**Substitution energy, density of states near the Fermi level, distance to the site's neighbours and change in volume per atom of point defects in crystals that contain nitrogen**

Here we turn to 11 point defects in crystals that contain nitrogen. Their substitution energy, density of states near the Fermi level, distance to the site's neighbours and change in volume per atom, as calculated with r2SCAN+SOC in the unnamed code, are listed in the table that follows.

```
crystal   crystal structure                                                                defect  substitution energy (eV)  DOS within 0.4 eV of the Fermi level (states/eV per atom)  mean distance to neighbours (Å)  change in volume (%)
Ta4NbN5               P-6m2                                            Mo-doped, cell of 40 atoms                     1.720                                                      0.067                            2.218                -0.404
HfN               rock salt                                            Sb-doped, cell of 54 atoms                     7.707                                                      0.281                            2.320                 1.077
WN                  WC type                                            Cl-doped, cell of 36 atoms                     5.352                                                      0.519                            2.382                 2.738
Al4PN3                 P3m1                                             S-doped, cell of 32 atoms                    -0.507                                                      0.105                            2.294                -0.134
NbN               NiAs type                                            Zn-doped, cell of 36 atoms                     3.429                                                      0.251                            2.251                -0.228
Ti5Ge3N            P6_3/mcm                                             C-doped, cell of 36 atoms                     1.795                                                      0.547                            2.155                 0.436
Zr2NbC2N              P-3m1                                            Ta-doped, cell of 24 atoms                    -0.116                                                      0.252                            2.260                -0.176
MoN                  P6_3mc                                            La-doped, cell of 32 atoms                     2.002                                                      0.412                            2.403                 4.590
TiN               rock salt                                            La-doped, cell of 54 atoms                     4.590                                                      0.395                            2.340                 3.402
TaN                 WC type  Nb-doped, −2.4% biaxial strain in the (0001) plane, cell of 36 atoms                     0.007                                                      0.030                            2.210                 0.000
Ti2InN             P6_3/mmc                                            Cd-doped, cell of 32 atoms                     0.256                                                      0.505                            3.027                 0.040
```

The table suggests that the change in volume per atom generally follows the density of states near the Fermi level: crystals whose density of states near the Fermi level is higher mostly have a change in volume per atom that is larger too. Looking closely, Zn-doped NbN and Nb-doped TaN do not fit the pattern. The density of states near the Fermi level is 0.251 states/eV per atom for Zn-doped NbN and 0.030 states/eV per atom for Nb-doped TaN, while the change in volume per atom is -0.228 % for Zn-doped NbN and 0.000 % for Nb-doped TaN, so the change in volume per atom of Zn-doped NbN is smaller. Averaging over the 3 crystals that contain niobium, we obtain a change in volume per atom of -0.269 %, whereas the rest of the table gives 1.519 %. The change in volume per atom ranges from -0.404 % for Mo-doped Ta4NbN5 up to 4.590 % for La-doped MoN. Here the defects are neutral, and any atoms added or removed are exchanged with the pure elements when computing their energies.